# Calculated distance to the site's neighbours and maximum gap near the Fermi level of point defects in crystals that contain gallium

Calculations with r2SCAN in the unnamed code gave the distance to the site's neighbours and maximum gap near the Fermi level listed here for 11 point defects in crystals that contain gallium.

```
crystal     crystal structure                      defect  mean distance to neighbours (Å)  max. gap near the Fermi level (eV)
Ga2SbAs                  Pmm2                    16.7% Sn                           2.6097                               0.286
Ga4CdSb4Se                R3m  Te-doped, cell of 30 atoms                           2.7652                               0.351
Al2Ga5Sb7                Imm2  In-doped, cell of 28 atoms                           2.8024                               0.712
Al4Ga3AsP6                R3m  Pb-doped, cell of 42 atoms                           2.6751                               0.781
GaCd2AgTe4              I-42m  In-doped, cell of 32 atoms                           2.8017                               0.900
GaCuW2O8                   P2                     12.5% N                           1.9051                               1.022
ZnGa2SiAs4              I-42m  Cd-doped, cell of 40 atoms                           2.5841                               1.230
GaInP2                 Pmn2_1  Zn-doped, cell of 32 atoms                           2.3753                               1.497
GaAlAs2                Pmn2_1   S-doped, cell of 32 atoms                           2.4656                               1.507
Al7GaP8                    Pm  As-doped, cell of 32 atoms                           2.4373                               2.081
GaN               zinc blende  Mg-doped, cell of 32 atoms                           2.0390                               2.260
```

- As a tendency, crystals with a larger maximum gap near the Fermi level showed a smaller distance to the site's neighbours.
- In-doped GaCd2AgTe4 and Ga2SbAs with 16.7% Sn went against this. In-doped GaCd2AgTe4 had the larger maximum gap near the Fermi level, 0.900 eV against 0.286 eV, but its distance to the site's neighbours, 2.8017 Å, was larger than the 2.6097 Å of Ga2SbAs with 16.7% Sn.
- For distance to the site's neighbours, the extremes were In-doped Al2Ga5Sb7 at 2.8024 Å and GaCuW2O8 with 12.5% N at 1.9051 Å.